For 11 crystals that contain lead I have put together the mean nearest-neighbour distance and maximum zone-centre phonon frequency without LO shift below. None of these numbers are measured. They come from SevenNet-0 calculations run in SevenNet 0.13.0. I should add that the mean atomic mass was not calculated in the runs. You get it from the formula alone.

```
crystal	mean atomic mass (u)	mean nearest-neighbour distance (Å)	max. phonon at Γ, no LO shift (cm⁻¹)
Si7PbC8 (P3m1)	31	1.9202	843.7
Sc2TiPbO6 (P4/mmm)	44	2.1411	825.5
Sc2SnPbO6 (P4/mmm)	51	2.2019	631.1
CaNb2PbO6 (P4/mmm)	53	2.1816	674.7
HfAl2PbO6 (R32)	54	1.9824	779.5
HfTi2PbO6 (R32)	58	2.0387	580.9
RuSnPb2O6 (I4/m)	73	2.1479	687.7
ZrHfPb2O6 (R3m)	78	2.1308	767.8
HgPbSeS (Pmm2)	130	2.7047	191.9
LaInPb (I4_1md)	154	3.0524	142.2
HgPb3Te4 (R3m)	167	3.0282	127.5
```

LaInPb has the largest mean nearest-neighbour distance in the table, at 3.0524 Å. The smallest mean nearest-neighbour distance belongs to Si7PbC8, at 1.9202 Å. The maximum zone-centre phonon frequency without LO shift and the mean nearest-neighbour distance mostly move in opposite directions here, with a higher maximum zone-centre phonon frequency without LO shift usually meaning a smaller mean nearest-neighbour distance. The tendency does not hold for RuSnPb2O6 and HfTi2PbO6. Although RuSnPb2O6 has a higher maximum zone-centre phonon frequency without LO shift (687.7 cm⁻¹ against 580.9 cm⁻¹), its mean nearest-neighbour distance (2.1479 Å) is larger than that of HfTi2PbO6 (2.0387 Å).